The formation energy, minimum direct gap and effective hole mass given here for 11 crystals of three elements come from LDA calculations in GPAW 26.7.0.

| crystal | structure | formation energy (eV/atom) | minimum direct gap (eV) | hole mass (mₑ) |
|---|---|---|---|---|
| Al3Ga5Se8 | P3m1 | −0.606 | 1.15 | 0.3 |
| NaLi2Sb | Heusler | −0.631 | 1.92 | 0.2 |
| Zn5Hg3S8 | Pm | −0.649 | 0.71 | 0.3 |
| Al2SeS | R3m | −0.812 | 2.34 | 0.5 |
| MoSeS | P6_3mc | −0.918 | 1.64 | 0.8 |
| ZrRhAs | half-Heusler | −1.058 | 1.47 | 0.4 |
| CsLiSe | P4/nmm | −1.266 | 2.15 | 0.9 |
| BaSnS2 | P2_1/c | −1.418 | 1.72 | 0.4 |
| Y5GaN6 | P-6m2 | −1.621 | 1.05 | 0.3 |
| ZrTiO4 | Cmmm | −3.554 | 2.30 | 1.9 |
| LaLuO3 | P3m1 | −3.733 | 4.31 | 1.2 |

The formation energy is highest for Al3Ga5Se8 and lowest for LaLuO3, at −0.606 eV/atom and −3.733 eV/atom. The effective hole mass mostly falls as the formation energy rises, being smaller in crystals whose formation energy is higher. Al2SeS is an exception: its formation energy is higher than that of Y5GaN6 (−0.812 eV/atom against −1.621 eV/atom), yet its effective hole mass is larger (0.5 mₑ against 0.3 mₑ).